For 17 crystals that contain barium we calculated the volume per atom and band gap with r2SCAN, using VASP. The results are collected in the table below. The mean atomic mass follows from the formula, so it does not depend on the method used.

```
crystal       structure  volume per atom (Å³)  band gap (eV)  mean atomic mass (u)
BaPbF6             R-3m                15.811            3.7                    57
Ba3LiN         P6_3/mmc                40.876            0.0                    87
BaTaO3         P6_3/mmc                14.174            0.0                    73
BaZrGa2O6        P4/mmm                11.358            1.9                    46
Ba2CdSe3           Pnma                31.722            2.1                   104
BaSrCeSnO6         Pmmm                15.522            2.5                    58
Ba3Ca3AlBiO2      P-4m2                27.616            0.0                    80
Ba3SeS2           P-3m1                34.255            2.5                    93
BaAg2Se2          P-3m1                26.914            1.0                   102
BaTiS3         P6_3/mmc                23.251            0.0                    56
BaCaSn2O6        P4/mmm                13.568            2.0                    51
BaTaAsO2         P4/mmm                17.982            0.0                    85
Ba2AgAuBi2        P-6m2                33.289            0.0                   166
BaTiSi3O9         P-6c2                13.434            3.7                    30
Ba3SnS4           Pm-3m                31.608            1.2                    82
Ba3PN             Pm-3m                31.094            0.2                    91
BaS3            P-42_1m                25.123            1.8                    58
```

Of the crystals listed, Ba3LiN has the largest volume per atom (40.876 Å³) and BaZrGa2O6 has the smallest volume per atom (11.358 Å³). Sorting by volume per atom and by mean atomic mass gives broadly similar orders, since crystals with a larger volume per atom tend to have a higher mean atomic mass.

A counterexample: BaTiS3 (volume per atom 23.251 Å³, mean atomic mass 56 u) and BaTaO3 (volume per atom 14.174 Å³, mean atomic mass 73 u). The volume per atom of BaTiS3 is larger, yet its mean atomic mass is lower. Group the rows into the 7 crystals that contain oxygen and the rest. The first group has a mean volume per atom of 16.236 Å³, the second a mean of 29.394 Å³. The calculations cover structures regardless of whether they can be made. Some of these crystals exist only on paper.